**Table of outward shift of the neighbours, defect formation energy and maximum shift of a host atom for point defects in crystals that contain scandium**

This table holds 13 point defects in crystals that contain scandium. Each row gives the outward shift of the neighbours, defect formation energy and maximum shift of a host atom, calculated with r2SCAN in VASP 6.6.1.

```
crystal,crystal structure,defect,mean outward shift of neighbours (Å),defect formation energy (eV),max. shift of a host atom (Å)
Y3ScIn2N6,Pmmm,"In vacancy, cell of 23 atoms",0.252,4.195,0.33
Ba3Sc2HfO9,P-3m1,"Hf-on-Sc antisite, cell of 30 atoms",-0.028,-3.429,0.04
YSc3AlN5,Cm,"Y-on-Sc antisite (site 1 of 3), cell of 30 atoms",0.069,0.995,0.10
ScAlN2,P4/mmm,"N vacancy (next to 2 Al and 4 Sc), cell of 31 atoms",0.055,4.237,0.13
Sc4InN5,R-3m,"Sc vacancy (site 1 of 2), cell of 29 atoms",0.152,10.250,0.16
ScAlIn2O6,R3,"In-on-Al antisite, cell of 40 atoms",0.179,4.098,0.22
YSc3In2N6,Amm2,"N vacancy (next to 1 In and 5 Sc), cell of 23 atoms",0.041,3.756,0.36
Y2Sc3InN6,C2/m,"In-on-Y antisite, cell of 24 atoms",-0.004,4.109,0.06
ScCd3,P6_3/mmc,"Cd vacancy, cell of 23 atoms",-0.038,1.224,0.07
Sc5AlN6,P2/m,"N vacancy (site 3 of 4), cell of 23 atoms",0.062,3.998,0.13
YSc2N3,P2/m,"Y-on-Sc antisite (site 1 of 3), cell of 24 atoms",0.060,0.393,0.07
ScAlInN3,P3m1,"In-on-Sc antisite, cell of 24 atoms",0.039,4.768,0.05
Sc4AlN5,C2/m,"N vacancy (next to 2 Al and 4 Sc), cell of 29 atoms",0.080,3.792,0.13
```

The Hf-on-Sc antisite in Ba3Sc2HfO9 shows the smallest maximum shift of a host atom, 0.04 Å. The N vacancy in YSc3In2N6 shows the largest, 0.36 Å. The maximum shift of a host atom and the outward shift of the neighbours tend to rise together. A larger maximum shift of a host atom usually goes with a larger outward shift of the neighbours. An exception is the N vacancy in YSc3In2N6 against the N vacancy in Sc4AlN5. Its maximum shift of a host atom is larger (0.36 Å against 0.13 Å), yet its outward shift of the neighbours is smaller (0.041 Å against 0.080 Å).

We treat the defects as neutral. The energies refer to atoms exchanged with the pure elements.